### Calculated band gaps for crystals that contain oxygen

Calculations with RPBE in VASP supplied the band gaps for the 16 crystals that contain oxygen listed here. Relaxation of the crystal structures preceded these calculations and was carried out with PBEsol. The mean atomic mass is included for reference. It depends only on the formula and not on any calculation.

| crystal | structure | mean atomic mass (u) | band gap (eV) |
|---|---|---|---|
| CoCuRh4O8 | F-43m | 47.3 | 0.00 |
| TiVMo2O8 | P-1 | 34.9 | 0.00 |
| HfAg2PbO4 | P-3m1 | 83.2 | 0.00 |
| Ti2AlGaO6 | R3 | 28.8 | 0.00 |
| NbWO4 | Cmmm | 56.8 | 0.00 |
| ZrNb2Pb3O9 | P4mm | 69.5 | 0.00 |
| HfIn2PbO4 | P-3m1 | 84.9 | 0.00 |
| SnSiO4 | Pmn2_1 | 35.1 | 2.18 |
| AlInO3 | P6_3/mmc | 38.0 | 2.48 |
| Ge2N2O | Cmc2_1 | 37.9 | 2.77 |
| Sr2HfTiO6 | I4/m | 49.8 | 2.83 |
| SiGeO4 | P2_1 | 27.5 | 4.11 |
| ZrTiSi2O8 | P1 | 26.9 | 4.23 |
| Al2O3 | R3m | 20.4 | 4.26 |
| SiO2 | P3_221 | 20.0 | 6.05 |
| SiCO4 | P2 | 17.3 | 6.71 |

The 5 crystals that contain silicon have a mean band gap of 4.66 eV, the others one of 1.12 eV. Broadly speaking, mean atomic mass and band gap move in opposite directions in this table. The tendency does not hold everywhere. For Sr2HfTiO6, the mean atomic mass is 49.8 u, above the 28.8 u of Ti2AlGaO6, but the band gap of Sr2HfTiO6, 2.83 eV, is larger than that of Ti2AlGaO6, 0.00 eV.